Calculated values: net spin moments per atom of crystals of three elements

The following 7 crystals of three elements are shown with net spin moments per atom. The calculations used SCAN and were run in VASP. The mean atomic mass is fixed by the formula. It is not an output of the calculations.

```
crystal             net moment per atom (μB)  mean atomic mass (u)
Li2GdIn (Heusler)                        1.8                    71
MgCr2O4 (spinel)                         0.9                    27
Li2NdIn (Heusler)                        0.8                    68
ZrVN2 (P4/mmm)                           0.6                    43
CsTiBr3 (P6_3/mmc)                       0.4                    84
NbV3O8 (Cmmm)                            0.3                    31
Ti3VN4 (Pm-3m)                           0.2                    31
```

In this table, the net spin moment per atom does not clearly track the mean atomic mass. The net spin moment per atom is largest for Li2GdIn (1.8 μB) and smallest for Ti3VN4 (0.2 μB). The 3 crystals that contain vanadium have a mean net spin moment per atom of 0.4 μB. The rest average 1.0 μB.